Calculated elastic constant C13, Young's modulus and elastic constant C12 of crystals that contain carbon

This table brings together 12 crystals that contain carbon and reports their elastic constant C13, Young's modulus and elastic constant C12, which we compute with SevenNet-l3i5 in SevenNet 0.13.0. The mean atomic mass in the table follows from the formula and not from the calculations.

| crystal | C13 (GPa) | mean atomic mass (u) | Young's modulus (GPa) | C12 (GPa) |
|---|---|---|---|---|
| HfMoC (P3m1) | 173.8 | 95.5 | 216.85 | 127.7 |
| Hf4AlGeC2 (P-6m2) | 99.0 | 104.7 | 164.26 | 100.8 |
| Ta2Al3C4 (P6_3/mmc) | 123.6 | 54.5 | 173.21 | 238.9 |
| Ta2GeC (P3m1) | 127.8 | 111.6 | 69.49 | 90.4 |
| Ga4C (R-3m) | 37.6 | 58.2 | 29.96 | 43.4 |
| Ga2CO (P-6m2) | 119.8 | 41.9 | 162.75 | 151.0 |
| CrMoC (P3m1) | 217.3 | 53.3 | 205.58 | 212.2 |
| SiCO4 (I4_1md) | 140.7 | 17.3 | 193.08 | 74.7 |
| Sn9C (I-4) | 39.9 | 108.0 | 26.17 | 38.3 |
| HfSi4C5 (I-4) | 153.8 | 35.1 | 235.89 | 132.5 |
| Ti2CN (P4/mmm) | 147.1 | 30.4 | 400.62 | 159.2 |
| MgZrInC (P-6m2) | 28.7 | 60.6 | 72.45 | 46.8 |

Of all entries, CrMoC shows the highest elastic constant C13 (217.3 GPa), while MgZrInC shows the lowest (28.7 GPa). As a rule, the crystals with the higher Young's modulus also show the higher elastic constant C13. One exception involves Hf4AlGeC2 and Ta2GeC. Although Hf4AlGeC2 has the higher Young's modulus, with 164.26 GPa against 69.49 GPa, its elastic constant C13 of 99.0 GPa is lower than that of Ta2GeC, 127.8 GPa. We also find the reverse behaviour for Ti2CN and CrMoC: the Young's modulus of Ti2CN (400.62 GPa) is higher than that of CrMoC (205.58 GPa), but the elastic constant C13 of Ti2CN (147.1 GPa) is lower than that of CrMoC (217.3 GPa).